For 11 crystals with the wurtzite structure, the mean nearest-neighbour distance and lattice parameter c were calculated with SCAN in GPAW, and the results are collected below.

| crystal | mean nearest-neighbour distance (Å) | c (Å) |
|---|---|---|
| InAs | 2.632 | 7.059 |
| CdS | 2.535 | 6.745 |
| GaAs | 2.453 | 6.594 |
| AlAs | 2.455 | 6.588 |
| BeTe | 2.440 | 6.566 |
| GaP | 2.369 | 6.363 |
| SnC | 2.178 | 5.827 |
| InN | 2.155 | 5.711 |
| CdO | 2.185 | 5.636 |
| MgO | 1.968 | 5.015 |
| BeO | 1.649 | 4.386 |

The mean nearest-neighbour distance ranges from 1.649 Å for BeO up to 2.632 Å for InAs. Crystals with a larger mean nearest-neighbour distance tend to have a larger lattice parameter c as well.

AlAs and GaAs provide a counterexample. The mean nearest-neighbour distance of AlAs is larger (2.455 Å against 2.453 Å), but the lattice parameter c of AlAs is smaller (6.588 Å against 6.594 Å). The series AlAs 2.455 Å, GaAs 2.453 Å, InAs 2.632 Å changes only one element, each time for the next one down the group, but the mean nearest-neighbour distance goes up at some steps and down at others.